This table lists the minimum direct gaps of 13 crystals that contain lithium, calculated with PBE in GPAW 26.7.0. The column of mean atomic mass is computed from composition, not from the calculations.

| crystal | minimum direct gap (eV) | mean atomic mass (u) |
|---|---|---|
| Li2V4O11 (C2/m) | 1.364 | 23.2 |
| Li2PdH4 (I4/mmm) | 2.062 | 17.8 |
| Li2CO3 (C2/c) | 5.197 | 12.3 |
| LiLuO2 (I4_1/amd) | 3.842 | 53.5 |
| LiIn2CuSe4 (I-4) | 0.374 | 77.0 |
| RbLiS2 (P3m1) | 1.183 | 39.1 |
| SrLi4Se2Br2 (P4/mmm) | 2.733 | 48.1 |
| Li3As (P6/mmm) | 1.194 | 23.9 |
| K3NaLi4S4 (P-43m) | 2.740 | 24.7 |
| Li5AuCl6 (R3) | 2.693 | 37.0 |
| LiAuS (Fddd) | 1.560 | 78.7 |
| Li2HfWO6 (R3) | 2.941 | 47.2 |
| LiBr (rock salt) | 4.907 | 43.4 |

No systematic connection between the minimum direct gap and the mean atomic mass is apparent in these data. The minimum direct gap ranges from 0.374 eV for LiIn2CuSe4 to 5.197 eV for Li2CO3.